Computed minimum direct gap and electron affinity for films with (110) faces

Calculations with HSE06@PBE, performed in GPAW 26.7.0, provide the minimum direct gap and electron affinity of the 9 films with (110) faces shown below. The geometries come from an earlier relaxation with PBEsol.

| crystal | crystal structure | film | minimum direct gap (eV) | electron affinity (eV) |
|---|---|---|---|---|
| NaF(110) | rock salt | 16.4 Å | 7.0 | 1.1 |
| Mg2As2O7(110) | C2/m | 15.3 Å | 5.4 | 3.6 |
| Cs2SnCl6(110) | Fm-3m | 11.0 Å | 4.1 | 4.1 |
| Mg2ZnSnO4(110) | – | 8 Å, Sn at the surface | 3.8 | 2.6 |
| ZnO(110) | zinc blende | 6.5 Å | 3.0 | 4.5 |
| ZnSe(110) | zinc blende | 6.0 Å | 2.9 | 3.4 |
| C(110) | diamond | 7.5 Å, H-capped | 2.9 | 0.8 |
| TlBr(110) | rock salt | 18.6 Å | 2.9 | 2.8 |
| Na2Te(110) | antifluorite | 10.2 Å | 2.9 | 2.3 |

Knowing the electron affinity of a crystal in this table gives little indication of its minimum direct gap.